Densities of states near the Fermi level in a set of crystals of space group P4mm that contain oxygen

I used GPAW 26.7.0 with PBE+U to calculate the densities of states near the Fermi level of 6 crystals of space group P4mm that contain oxygen, and the table lists the results. Before these calculations, I relaxed the crystal structures with PBEsol. Unlike the other columns, the mean atomic mass was not calculated but derived from the formula of each crystal.

```
crystal  DOS within 0.2 eV of the Fermi level (states/eV per atom)  mean atomic mass (u)
ScNiO3                                                        0.19                  30.3
CrReO6                                                        0.31                  41.8
ReMoO6                                                        0.17                  47.3
TiBiO3                                                        0.50                  61.0
RuBiO3                                                        0.48                  71.6
CuBiO2                                                        0.16                  76.1
```

The density of states near the Fermi level is highest for TiBiO3 and lowest for CuBiO2, with values of 0.50 states/eV per atom and 0.16 states/eV per atom. I find no clear connection between the density of states near the Fermi level and the mean atomic mass of these crystals. Of the crystals in the table, 3 contain bismuth. Their mean density of states near the Fermi level is 0.38 states/eV per atom, compared with 0.22 states/eV per atom for the remaining ones.